Calculated substitution energy and change in volume per atom for nitrogen-doped crystals

Below are the substitution energy and change in volume per atom of 11 nitrogen-doped crystals. Every value was computed with LDA using VASP 6.6.1.

| crystal | crystal structure | defect | substitution energy (eV) | change in volume (%) |
|---|---|---|---|---|
| Ga2InAsP2 | P3m1 | N-doped, cell of 24 atoms | 1.07 | -4.1 |
| Si11Ge | P3m1 | N-doped, cell of 48 atoms | 0.60 | -2.9 |
| ScB2 | P6/mmm | N-doped, cell of 24 atoms | -0.24 | -2.0 |
| Cu2O | Pn-3m | N-doped, cell of 24 atoms | 2.49 | -0.4 |
| Si5SnC6 | P3m1 | N-doped, cell of 48 atoms | -0.75 | -0.3 |
| MoSiC2 | P3m1 | N-doped, cell of 32 atoms | -2.17 | -0.3 |
| Ag2F | CdI2 type | N-doped, cell of 27 atoms | 5.36 | -0.3 |
| Si4SnC5 | R3m | N-doped, cell of 40 atoms | -0.41 | -0.1 |
| SiC | I4/mmm | N-doped, +2% biaxial strain in the (001) plane, cell of 32 atoms | -2.46 | 0.1 |
| Rb3TaO8 | I-42m | N-doped, cell of 24 atoms | 2.98 | 1.0 |
| MgSiO3 | C2/m | N-doped, cell of 30 atoms | 5.93 | 1.1 |

In this set, N-doped Ga2InAsP2 has the smallest change in volume per atom, at -4.1 %, and N-doped MgSiO3 the largest change in volume per atom, at 1.1 %. Set against each other, the substitution energy and the change in volume per atom of these crystals show no clear connection. The mean change in volume per atom is 0.6 % for the 3 crystals that contain oxygen and -1.2 % for all the others. These are neutral defects. Their energies assume that atoms are exchanged with the pure elements.